Computed electron affinity and ionisation energy of selected films that contain gallium

For 18 films that contain gallium, the electron affinity and ionisation energy given below were obtained from PBE calculations performed in CP2K. Structural relaxation preceded the calculations and was carried out with PBEsol.

| crystal | crystal structure | film | electron affinity (eV) | ionisation energy (eV) |
|---|---|---|---|---|
| AlGaB2N4(010) | Cm | 7.1 Å | 3.17 | 5.301 |
| Ga2AsN(11-20) | R3m | 3.6 Å | 3.35 | 5.436 |
| Ga3As2P(100) | Imm2 | 3.9 Å | 3.69 | 5.349 |
| GaAlN2(11-20) | R3m | 6.3 Å | 3.70 | 5.783 |
| AlGa2In2As5(100) | Imm2 | 8.2 Å | 3.82 | 4.783 |
| AlGaInSb3(100) | Imm2 | 8.9 Å | 3.96 | 4.626 |
| Al2GaInSb4(11-20) | R3m | 8.8 Å | 4.00 | 4.709 |
| Al4GaSb5(100) | Imm2 | 8.7 Å | 4.06 | 4.737 |
| Ga5SbAs4(010) | Imm2 | 10.2 Å | 4.18 | 4.526 |
| GaN(110) | zinc blende | 9.6 Å | 4.19 | 5.788 |
| ScGa2InO6(10-10) | P-3m1 | 8.6 Å | 4.49 | 6.353 |
| GaAlAs2(11-20) | P3m1 | 6.0 Å | 4.52 | 5.402 |
| Al2GaInP4(11-20) | R3m | 9.8 Å | 4.55 | 5.595 |
| GaAlSb2(11-20) | P3m1 | 6.5 Å | 4.56 | 4.958 |
| AlGaIn3As5(010) | Cm | 6.3 Å | 4.62 | 4.998 |
| Al3Ga2Sb2As3(11-20) | R3m | 6.2 Å | 4.87 | 4.999 |
| Al2GaAs3(11-20) | P3m1 | 6.0 Å | 5.03 | 5.277 |
| GaInO3(001) | C2/m | 17.7 Å | 5.93 | 6.537 |

Sorting the crystals by electron affinity does not produce any clear ordering in ionisation energy.